# Calculated lattice parameters a for crystals of space group Fm-3m that contain oxygen

This page collects the lattice parameters a of 11 crystals of space group Fm-3m that contain oxygen, as calculated with LAK in VASP 6.6.1. The mean atomic mass depends only on the formula, so it is not an outcome of the calculations.

```
crystal    a (Å)  mean atomic mass (u)
K2WSnO6    8.002                    48
Sr2AlBiO6  8.005                    51
Li2TaNbO6  7.910                    38
La2ScAlO6  7.893                    45
Ba2HfTiO6  8.228                    60
Ba2NaReO6  8.386                    58
Sr2GaBiO6  8.129                    55
Sr2LuFeO6  8.043                    50
Ba2TaInO6  8.383                    67
Ba2WMoO6   8.249                    65
Y6Al2O     9.672                    67
```

Broadly speaking, crystals whose mean atomic mass is higher mostly have a larger lattice parameter a too. Comparing Ba2WMoO6 and Ba2NaReO6 shows an exception. The mean atomic mass is higher for Ba2WMoO6 (65 u) than for Ba2NaReO6 (58 u). The lattice parameter a, however, is smaller for Ba2WMoO6 (8.249 Å) than for Ba2NaReO6 (8.386 Å). Y6Al2O has the largest lattice parameter a in the table, at 9.672 Å, while La2ScAlO6 has the smallest lattice parameter a, at 7.893 Å.